The table below lists the minimum optical phonon frequency, maximum zone-centre phonon frequency without LO shift and density of 18 elemental crystals. All values were calculated with LDA in SIESTA 5.4.2.

```
crystal  structure  min. optical phonon at Γ (cm⁻¹)  max. phonon at Γ, no LO shift (cm⁻¹)  density (g/cm³)
Co           Fd-3m                            67.81                                   496              9.2
Si            Ia-3                           151.42                                   466              2.6
V              hcp                          −134.39                                   345              6.5
Ni             hcp                           151.61                                   317              9.7
Cu             hcp                           123.01                                   289              9.7
Ge            Ia-3                            75.36                                   257              5.8
As            Cmce                            21.04                                   253              5.7
Nb             hcp                           −71.81                                   248              8.7
Ga            Cmce                            60.18                                   244              6.2
Pd             hcp                            76.16                                   237             12.4
Sc             hcp                           134.03                                   237              3.3
Os             hcp                           171.47                                   229             23.0
Ir             hcp                           125.73                                   208             22.9
Sn        P6_3/mmc                            27.75                                   197              5.7
Pt             hcp                            20.40                                   193             21.8
Au             hcp                            58.57                                   177             19.7
Y              hcp                            85.17                                   152              4.9
Sn        I4_1/amd                            45.12                                   135              7.4
```

Knowing the maximum zone-centre phonon frequency without LO shift of a crystal here tells you little about its minimum optical phonon frequency, because the two do not track each other in any clear way. A similar maximum zone-centre phonon frequency without LO shift does not guarantee a similar minimum optical phonon frequency. Compare Nb (248 cm⁻¹, −71.81 cm⁻¹) with Ga (244 cm⁻¹, 60.18 cm⁻¹). At 171.47 cm⁻¹, Os tops the table in minimum optical phonon frequency, while V sits at the bottom with −134.39 cm⁻¹. A word on the phonon frequencies listed here: any negative number marks an imaginary frequency, which tells us the structure is unstable in this form.